Bulk modulus and Young's modulus of crystals that contain oxygen

For this exercise we computed the bulk modulus and Young's modulus of 6 crystals that contain oxygen with PBE, using VASP 6.6.1, and collected the results in the following table. Unlike the other columns, the mean atomic mass was not calculated but simply follows from the formula of each crystal.

```
crystal,structure,bulk modulus (GPa),Young's modulus (GPa),mean atomic mass (u)
LuGaIn2O6,P-6m2,151.5,145.73,57
SnO2,I4_1/amd,141.1,130.09,50
Si3SnO8,Immm,232.8,353.89,28
MgZnCd2O4,P3m1,101.0,77.33,47
SiTeO4,Cmmm,190.2,224.62,37
Mg2SnO4,Pbam,130.7,193.03,33
```

- Of all the crystals here, Si3SnO8 has the highest bulk modulus (232.8 GPa), while MgZnCd2O4 has the lowest (101.0 GPa).
- Crystals with a higher Young's modulus tend to have a higher bulk modulus as well.
- Not every pair follows the trend. Compare Mg2SnO4 and LuGaIn2O6: the Young's modulus is 193.03 GPa for Mg2SnO4 and 145.73 GPa for LuGaIn2O6, while the bulk modulus is 130.7 GPa and 151.5 GPa, so here the bulk modulus is lower for the crystal whose Young's modulus is higher.